Here are 15 crystals with the Heusler structure. Their Poisson's ratio and lattice parameter a were calculated with PET-OMAD-S in UPET.

| crystal | Poisson's ratio | a (Å) |
|---|---|---|
| Ga2CoRu | 0.313 | 5.839 |
| LiIn2Ru | 0.318 | 6.428 |
| TaGaNi2 | 0.422 | 5.905 |
| TiInAu2 | 0.419 | 6.557 |
| LiAl2Pd | 0.307 | 6.047 |
| LiZn2Ru | 0.343 | 5.925 |
| Cs2BrCl | 0.273 | 8.314 |
| LiAlAu2 | 0.343 | 6.206 |
| BeAlNi2 | 0.392 | 5.490 |
| ScGaCu2 | 0.353 | 6.099 |
| ScAlAu2 | 0.398 | 6.504 |
| NbAlRu2 | 0.269 | 6.123 |
| TiAlAu2 | 0.408 | 6.373 |
| NbAlCu2 | 0.408 | 6.041 |
| VAlFe2 | 0.256 | 5.640 |

I see no consistent link between the Poisson's ratio and the lattice parameter a in these data. With almost equal Poisson's ratio (0.273 and 0.269), Cs2BrCl and NbAlRu2 still differ clearly in lattice parameter a (8.314 Å and 6.123 Å). The Poisson's ratio averages 0.392 over the 4 crystals that contain gold and 0.332 over the rest. TaGaNi2 has the highest Poisson's ratio (0.422), VAlFe2 the lowest (0.256).